### Calculated volume per atom and density of crystals that contain nitrogen

The table below lists the volume per atom and density of 11 crystals that contain nitrogen, as calculated with PBEsol in CP2K. Unlike the other columns, the mean atomic mass is obtained directly from the composition.

| crystal | mean atomic mass (u) | volume per atom (Å³) | density (g/cm³) |
|---|---|---|---|
| TiWN2 (R-3m) | 64.9 | 9.607 | 11.22 |
| Ta2WN3 (P3) | 98.0 | 10.982 | 14.81 |
| HfMoN2 (P312) | 75.6 | 10.650 | 11.79 |
| AlGa2SbN4 (P-4m2) | 43.0 | 12.935 | 5.52 |
| WMo3N4 (Pmm2) | 66.0 | 9.973 | 10.98 |
| NbPbNO2 (P4/mmm) | 69.2 | 13.523 | 8.50 |
| AlGaAsN (Cm) | 46.4 | 16.567 | 4.65 |
| SiGeN2O (P2_1) | 28.9 | 13.018 | 3.69 |
| Sc5AlN6 (P31m) | 28.0 | 12.670 | 3.67 |
| TaAl2N3O (Immm) | 41.8 | 11.921 | 5.83 |
| Ta3CN2 (Amm2) | 97.1 | 11.409 | 14.14 |

An inverse relation between volume per atom and density is observed: a larger volume per atom mostly goes with a lower density. A counterexample is Ta2WN3, whose volume per atom (10.982 Å³) is larger than that of TiWN2 (9.607 Å³) but whose density (14.81 g/cm³) is higher than the value for TiWN2 (11.22 g/cm³). Although Ta2WN3 has the larger volume per atom, it is the denser of the two, because its atoms are heavier on average: 98.0 u against 64.9 u for TiWN2. For NbPbNO2 and Sc5AlN6, the tendency is not followed either. NbPbNO2 is found to have the larger volume per atom of the two (13.523 Å³ and 12.670 Å³, respectively), whereas the density calculated for NbPbNO2 (8.50 g/cm³) is higher than that calculated for Sc5AlN6 (3.67 g/cm³). The higher density of NbPbNO2 compared with Sc5AlN6 is explained by its mean atomic mass of 69.2 u, against 28.0 u, which outweighs its larger volume per atom. The smallest volume per atom was calculated for TiWN2, 9.607 Å³, whereas AlGaAsN reaches the largest volume per atom in the set, 16.567 Å³.